PBE+U calculations with VASP were performed for 9 crystals of space group C2/m that contain oxygen, and the resulting volume per atom and net spin moment per atom are given in the table. Unlike the other quantities, the mean atomic mass is fixed by the chemical formula and requires no calculation.

```
crystal     volume per atom (Å³)  mean atomic mass (u)  net moment per atom (μB)
LiV3Mn2O8                  11.29                 28.40                      1.00
V2Mn9FeO16                 12.05                 32.43                      0.39
FeSnAs2O8                  13.31                 37.70                      0.33
Li4NbFe3O8                  9.90                 26.01                      0.19
Ba2YFe3O7                  14.33                 49.47                      0.08
NbNi5O8                    11.06                 36.74                      0.07
Na3V2SbO6                  11.91                 32.38                      0.00
K3NiO3                     18.13                 32.00                      0.00
Li3Mn2FeO6                  9.43                 23.54                      0.00
```

For the 3 crystals that contain vanadium, the net spin moment per atom averages 0.46 μB, against 0.11 μB for all other entries. The net spin moments per atom are not ordered in any evident manner by the mean atomic masses.